In the following table, 14 point defects in crystals that contain fluorine are compared by their distance to the site's neighbours and change in volume per atom. These values come from calculations with SevenNet-l3i5 in SevenNet 0.13.0.

```
crystal  crystal structure                      defect  mean distance to neighbours (Å)  change in volume (%)
CaF2              fluorite  Se-doped, cell of 24 atoms                             2.65                   8.3
AlF3                  Cmcm  Sn-doped, cell of 24 atoms                             2.13                   6.4
Ca3PbF8               Cmmm   S-doped, cell of 24 atoms                             2.88                   5.4
LaH2F               P6/mmm                     12.5% O                             2.38                   3.9
CrF3                  R-3c   S-doped, cell of 32 atoms                             2.20                   3.0
LuYF6                 P2/m  Zr-doped, cell of 32 atoms                             2.22                   1.0
Cu3NF3               Pm-3m   O-doped, cell of 28 atoms                             2.17                   1.0
LiBiF6                 R-3  Hf-doped, cell of 32 atoms                             2.02                   0.2
PbClF               P4/nmm   S-doped, cell of 24 atoms                             3.34                  -0.8
RbF              rock salt   K-doped, cell of 32 atoms                             2.79                  -1.0
MnF2              P4_2/mnm  Fe-doped, cell of 24 atoms                             2.11                  -1.1
RbLuF4                R-3m   K-doped, cell of 24 atoms                             2.68                  -1.7
KLaF4               Pmn2_1  Na-doped, cell of 24 atoms                             2.41                  -2.6
BeF2                P6_222   B-doped, cell of 27 atoms                             1.40                  -3.0
```

Of the crystals in the table, S-doped PbClF has the largest distance to the site's neighbours, at 3.34 Å, and B-doped BeF2 has the smallest distance to the site's neighbours, at 1.40 Å. Comparing the distance to the site's neighbours with the change in volume per atom does not show a clear pattern in this table. The change in volume per atom of LaH2F with 12.5% O is 3.9 % and that of Na-doped KLaF4 is -2.6 %, a clear difference, even though their distance to the site's neighbours is nearly the same (2.38 Å and 2.41 Å).